### Crystals that contain iodine, calculated elastic constant C33, effective electron mass, elastic constant C13 and Poisson's ratio

In the table, 9 crystals that contain iodine are given with their elastic constant C33, effective electron mass, elastic constant C13 and Poisson's ratio, which were obtained from PBE+D3(BJ) calculations in GPAW.

| crystal | C33 (GPa) | electron mass (mₑ) | C13 (GPa) | Poisson's ratio |
|---|---|---|---|---|
| SnPbI6 (R3) | 20.5 | 0.895 | 8 | 0.2990 |
| ZrPI (P3m1) | 50.6 | 0.668 | 8 | 0.2049 |
| BiSbI6 (R3) | 18.7 | 0.504 | 6 | 0.2542 |
| Be2PI (P3m1) | 46.8 | 0.481 | 5 | 0.2471 |
| Sb2I3Cl3 (P31m) | 15.6 | 0.467 | 3 | 0.2684 |
| Be2AsI (P3m1) | 42.7 | 0.398 | 5 | 0.2508 |
| MgHgI4 (P-4m2) | 14.9 | 0.326 | 10 | 0.3218 |
| CdHgI4 (P-4m2) | 15.3 | 0.230 | 11 | 0.3229 |
| Mg2PI (R3m) | 36.8 | 0.192 | 11 | 0.3398 |

A tendency can be seen for the effective electron mass to be smaller in crystals whose Poisson's ratio is higher. An exception is found for SnPbI6 and Be2PI: the Poisson's ratio of SnPbI6 is higher (0.2990 against 0.2471), yet its effective electron mass is larger (0.895 mₑ against 0.481 mₑ). The largest effective electron mass in the table is found for SnPbI6 (0.895 mₑ), the smallest for Mg2PI (0.192 mₑ).